Results for point defects in crystals that contain cobalt: change in volume per atom and maximum atomic spin moment

This table holds change in volume per atom and maximum atomic spin moment for 16 point defects in crystals that contain cobalt. The values come from PBEsol calculations run in VASP.

```
crystal,crystal structure,defect,change in volume (%),max. spin moment of an atom (μB)
CoRuSi,P-62m,16.7% Ni,-2.608,1.005
TiCo2,cubic Laves,"Mo-doped, cell of 24 atoms",-0.123,0.135
MnCo4Ni3,P-4m2,12.5% Fe,0.239,2.950
Fe2CoNi,Pmm2,"Al-doped, cell of 24 atoms",0.309,2.402
CoPt,R-3m,6.25% Zn,0.372,1.823
Nb3Co3Si2Ge,P-6,16.7% Ga,0.700,0.404
Fe6Co3Ni2Pd,Cmmm,16.7% Ru,0.743,2.590
Al7Co2Cu2Ru4,Cm,25% Mo,1.537,1.207
Co,hcp,2.78% Au,2.053,1.622
TiCoSi,P-62m,16.7% Ru,2.123,0.031
MnCo6Pt,P4/mmm,4.17% Zn,2.188,2.277
FeCo,CsCl type,"In-doped, cell of 32 atoms",2.404,2.686
CoSi,CsCl type,6.25% Pt,2.569,0.459
SrCo2P2,I4/mmm,10% Sb,3.078,0.411
CoMoSi,half-Heusler,25% Ru,3.705,0.000
MgCoO2,R-3m,14.3% Bi,6.969,2.450
```

MgCoO2 with 14.3% Bi tops the table in change in volume per atom with 6.969 %, while CoRuSi with 16.7% Ni comes last with −2.608 %. In this table, the maximum atomic spin moment and the change in volume per atom are not related in any clear way. For Al-doped Fe2CoNi and MgCoO2 with 14.3% Bi the maximum atomic spin moment is almost the same, 2.402 μB and 2.450 μB, but the changes in volume per atom differ clearly, at 0.309 % and 6.969 %.